Below are the density, mean nearest-neighbour distance and formation energy of 14 crystals of space group Cm, all calculated with PET-MAD-S 1.6 in UPET 0.3.1.

```
crystal	density (g/cm³)	mean nearest-neighbour distance (Å)	formation energy (eV/atom)
Al2GaN3	4.269	1.90	-1.32
Sc4AlInN6	5.075	2.15	-1.65
AlGaIn2B2As6	5.250	2.25	-0.16
Ga6As3P2N	5.031	2.25	-0.35
In3BAs2P2	5.164	2.31	-0.13
Si11Ge	2.593	2.36	0.00
Al3GaP4	2.778	2.37	-0.68
Si3Ge4Sn	4.432	2.43	0.07
Al2GaIn3As3P3	4.480	2.43	-0.47
Zn3Al3Sb2AsSe3	4.592	2.48	-0.59
AlIn3As2P2	4.736	2.49	-0.44
AlCuAg2	8.422	2.61	-0.01
Cd4Pb4SeS7	5.650	2.63	-0.65
NbWSi3Ge	8.373	2.63	-0.30
```

The highest formation energy belongs to Si3Ge4Sn (0.07 eV/atom), while Sc4AlInN6 has the lowest (-1.65 eV/atom). I can't see any clear relation between the formation energy and the mean nearest-neighbour distance in this table. Taking the 3 crystals that contain nitrogen, the mean formation energy is -1.11 eV/atom, against -0.31 eV/atom for the rest.